For 9 crystals of space group Pmmn that contain carbon we list here the lattice parameter a, density and lattice parameter b, which were obtained from calculations with PBEsol, carried out in the unnamed plane-wave code.

```
crystal   a (Å)  density (g/cm³)  b (Å)
OsC2     2.7656            11.03  4.140
Ti2CN    3.0015             5.27  4.245
RuC2     2.5420             7.49  4.321
TiTaC2   3.0935            10.04  4.379
Nb2CN    3.1287             8.15  4.397
HfTiC2   3.1526             9.36  4.475
Hf2CN    3.2273            13.43  4.545
ZrNbC2   3.2121             7.32  4.561
Zr2CN    3.2646             7.05  4.603
```

A tendency can be seen between the two properties, in that a larger lattice parameter a usually comes with a larger lattice parameter b. The tendency does not hold everywhere. Compared with RuC2, OsC2 has the larger lattice parameter a (2.7656 Å against 2.5420 Å) but a lattice parameter b that is smaller, 4.140 Å against 4.321 Å. Where a single element is replaced by the next one down its group, the lattice parameter a goes up at some steps and down at others, as the series Ti2CN 3.0015 Å, Zr2CN 3.2646 Å, Hf2CN 3.2273 Å shows. Of the crystals listed, Zr2CN has the largest lattice parameter a, 3.2646 Å, and RuC2 the smallest, at 2.5420 Å.